Calculated band gaps for crystals that contain lead

I ran 15 crystals that contain lead through SIESTA 5.4.2 at the PBE+D3 level. The table gives their band gaps. The mean atomic mass is not a result of the runs. It comes from the formula.

<table>
<tr><th>crystal</th><th>band gap (eV)</th><th>mean atomic mass (u)</th></tr>
<tr><td>K2PbPBr (Cmmm)</td><td>0.00</td><td>79</td></tr>
<tr><td>K2PbPCl (Cmmm)</td><td>0.00</td><td>70</td></tr>
<tr><td>K4Pb2P2BrCl (Immm)</td><td>0.00</td><td>75</td></tr>
<tr><td>Hg6PbTe7 (R3m)</td><td>0.00</td><td>165</td></tr>
<tr><td>Hg6PbSe7 (R3m)</td><td>0.00</td><td>140</td></tr>
<tr><td>SnPbP2 (R3m)</td><td>0.49</td><td>97</td></tr>
<tr><td>ZnPbTe2 (P3m1)</td><td>0.53</td><td>132</td></tr>
<tr><td>HgPbSe2 (P3m1)</td><td>0.56</td><td>141</td></tr>
<tr><td>Pb2O3 (Cmcm)</td><td>0.72</td><td>92</td></tr>
<tr><td>K2SnPbBr6 (P4/mmm)</td><td>0.88</td><td>88</td></tr>
<tr><td>Cs2SnPbBr5Cl (Amm2)</td><td>0.92</td><td>103</td></tr>
<tr><td>Zn3PbTe2Se2 (Cm)</td><td>0.93</td><td>102</td></tr>
<tr><td>MgZn2PbTe4 (P-4m2)</td><td>0.98</td><td>109</td></tr>
<tr><td>Rb2PbO3 (Cmcm)</td><td>1.13</td><td>71</td></tr>
<tr><td>SnPbO3 (R3c)</td><td>1.24</td><td>75</td></tr>
</table>

Of these crystals, 4 contain phosphorus. Their mean band gap is 0.12 eV, against 0.72 eV for the rest. Band gap and mean atomic mass don't seem related here. Neither one tells you much about the other.